# Defect formation energy and outward shift of the neighbours in a set of point defects in crystals that contain selenium

The table lists the defect formation energy and outward shift of the neighbours of 10 point defects in crystals that contain selenium. All values were calculated with LDA in VASP 6.6.1.

| crystal | crystal structure | defect | defect formation energy (eV) | mean outward shift of neighbours (Å) |
|---|---|---|---|---|
| Sn3Se5S | P3m1 | S vacancy, cell of 35 atoms | 1.462 | 0.04 |
| PdTeSe | P3m1 | Pd vacancy, cell of 26 atoms | 1.647 | 0.22 |
| Ge2SeS | R3m | Ge-on-Se antisite, cell of 28 atoms | 1.703 | −0.13 |
| Sb4Te3Se3 | Cm | Se vacancy (site 3 of 3), cell of 29 atoms | 1.879 | −0.06 |
| NaAgSe | P4/nmm | Ag-on-Na antisite, cell of 24 atoms | 1.985 | −0.04 |
| HfSiSe | P4/nmm | Si-on-Se antisite, −1% biaxial strain in the (001) plane, cell of 24 atoms | 2.277 | −0.03 |
| LaSe | rock salt | La vacancy, cell of 31 atoms | 2.531 | −0.04 |
| RbCaLi2Se4 | I4mm | Rb vacancy, cell of 31 atoms | 3.280 | 0.00 |
| Mg4Te3Se | P3m1 | Mg vacancy (site 3 of 4), −1% biaxial strain in the (0001) plane, cell of 31 atoms | 4.729 | −0.11 |
| HfSeS | – | Hf vacancy, sheet, cell of 35 atoms | 7.762 | 0.10 |

The defect formation energy ranges from 1.462 eV for the S vacancy in Sn3Se5S to 7.762 eV for the Hf vacancy in HfSeS. The outward shift of the neighbours does not follow the defect formation energy in any clear way here. We consider neutral defects only. Each energy assumes that atoms are exchanged with the pure elements.